Below are calculated values of the effective hole mass, effective electron mass and band gap for 6 crystals with the spinel structure, obtained with PBE in FLEUR MaX-R8.1. The mean atomic mass needs no calculation, as it follows from the formula alone.

<table>
<tr><th>crystal</th><th>hole mass (mₑ)</th><th>mean atomic mass (u)</th><th>electron mass (mₑ)</th><th>band gap (eV)</th></tr>
<tr><td>Mg2ZrO4</td><td>1.73</td><td>29.12</td><td>0.399</td><td>4.517</td></tr>
<tr><td>CdRh2O4</td><td>2.60</td><td>54.60</td><td>0.530</td><td>0.766</td></tr>
<tr><td>CaRh2O4</td><td>2.31</td><td>44.27</td><td>1.006</td><td>1.198</td></tr>
<tr><td>ZnRh2O4</td><td>2.35</td><td>47.89</td><td>0.509</td><td>0.859</td></tr>
<tr><td>Sc2ZnO4</td><td>0.96</td><td>31.33</td><td>0.426</td><td>2.992</td></tr>
<tr><td>MgRh2O4</td><td>2.97</td><td>42.02</td><td>0.614</td><td>1.087</td></tr>
</table>

On the whole, crystals with a larger band gap tend to have a lower mean atomic mass, although the trend is not without exceptions. A counterexample is CaRh2O4, whose band gap (1.198 eV) is larger than that of MgRh2O4 (1.087 eV) but whose mean atomic mass (44.27 u) is higher than the value for MgRh2O4 (42.02 u). The largest band gap in the table belongs to Mg2ZrO4, at 4.517 eV, while CdRh2O4 has the smallest, at 0.766 eV.